**Iodine-doped crystals and their calculated distance to the site's neighbours, change in volume per atom and substitution energy**

The distance to the site's neighbours, change in volume per atom and substitution energy given here for 7 iodine-doped crystals were obtained by calculation, with LDA as the method and CP2K 2026.2 as the code.

```
crystal      crystal structure                     defect  mean distance to neighbours (Å)  change in volume (%)  substitution energy (eV)
ZnCdSeS                    R3m  I-doped, cell of 28 atoms                            2.841                   3.9                      1.11
Ti2Se3S                   P3m1  I-doped, cell of 24 atoms                            2.762                   3.8                     −0.04
TiMoS4                   P-6m2  I-doped, cell of 24 atoms                            2.742                   2.8                      1.19
MoSeS                       Pm  I-doped, cell of 24 atoms                            2.771                   2.0                      1.34
Sn3Se4S2                 P-3m1  I-doped, cell of 36 atoms                            3.026                   2.0                     −0.43
GeBi2Sb2Te7              P-3m1  I-doped, cell of 36 atoms                            3.208                   1.0                     −0.21
Bi2Sb4Te9                  P-1  I-doped, cell of 30 atoms                            3.217                   0.8                     −0.39
```

The largest change in volume per atom in this set belongs to I-doped ZnCdSeS (3.9 %), and the smallest change in volume per atom belongs to I-doped Bi2Sb4Te9 (0.8 %). For most pairs of crystals in the table, the one whose distance to the site's neighbours is larger has the smaller change in volume per atom. A counterexample appears with I-doped ZnCdSeS and I-doped TiMoS4: with 2.841 Å against 2.742 Å, I-doped ZnCdSeS has the larger distance to the site's neighbours, and still its change in volume per atom is larger, at 3.9 % compared with 2.8 %. The crystals I-doped Ti2Se3S and I-doped MoSeS have nearly the same distance to the site's neighbours (2.762 Å and 2.771 Å) but clearly different values of change in volume per atom, 3.8 % and 2.0 % respectively. For the 4 entries that contain selenium, the change in volume per atom averages 2.9 %, compared with 1.5 % for all other entries. The defects are neutral, and their energies refer to atoms exchanged with the pure elements.